# Computed shear modulus, longitudinal speed of sound and formation energy for crystals of space group I-42d

Here we look at 16 crystals of space group I-42d. For each one, MACE-MPA-0 calculations in MACE gave the shear modulus, longitudinal speed of sound and formation energy shown in the table.

```
crystal   shear modulus (GPa)  longitudinal speed of sound (km/s)  formation energy (eV/atom)
BeGeN2                 143.95                               9.001                       -0.68
B2SeC                  124.71                               8.977                        0.10
Al2CS                   56.93                               8.431                       -0.61
MgGeN2                  79.04                               7.683                       -0.62
TiZnN2                  55.53                               6.858                       -0.90
Si2PbN4                 55.36                               5.879                       -0.32
Al2TeC                  42.06                               5.705                       -0.16
ZrHf3O8                 42.54                               5.498                       -3.67
Si2SnC                  17.78                               4.946                        0.33
CdZnS2                  23.32                               4.549                       -0.72
Ga2GeS                  22.88                               4.446                       -0.28
Ga2GeSe                 17.40                               3.756                       -0.25
GeS2                    14.63                               3.747                       -0.32
CdSnAs2                 14.35                               3.518                       -0.13
La4Sn2Pb                23.22                               3.094                       -0.74
InSn3                    7.96                               2.683                        0.03
```

In most cases a crystal with a higher shear modulus than another also has a higher longitudinal speed of sound. Ga2GeSe and La4Sn2Pb break the rule: La4Sn2Pb has a higher shear modulus (23.22 GPa against 17.40 GPa) and still a lower longitudinal speed of sound (3.094 km/s against 3.756 km/s).